The values of volume per atom and density shown here for 9 crystals that contain silicon come from PBEsol calculations carried out in VASP. Unlike the other columns, the mean atomic mass comes straight from the formula rather than from the calculations.

```
crystal  structure  volume per atom (Å³)  mean atomic mass (u)  density (g/cm³)
CaAuSi       P-6m2                 20.59                 88.38             7.13
NbReSi       P-62m                 14.67                102.40            11.59
NbSi2       P6_422                 14.38                 49.69             5.74
Si3O        P6_322                 13.56                 25.06             3.07
Ni5Si8       Pm-3m                 12.53                 39.86             5.28
FeSi2       P4/mmm                 12.21                 37.34             5.08
NiSi            P1                 11.46                 43.39             6.29
NiSi            Cm                 11.46                 43.39             6.29
Si3N4         P31c                 10.53                 20.04             3.16
```

In this set, Si3N4 has the smallest volume per atom, at 10.53 Å³, and CaAuSi the largest volume per atom, at 20.59 Å³. A higher mean atomic mass tends to go with a larger volume per atom, although not in every case. Comparing NiSi (P1) and Si3O shows an exception. The mean atomic mass is higher for NiSi (P1) (43.39 u) than for Si3O (25.06 u). The volume per atom, however, is smaller for NiSi (P1) (11.46 Å³) than for Si3O (13.56 Å³).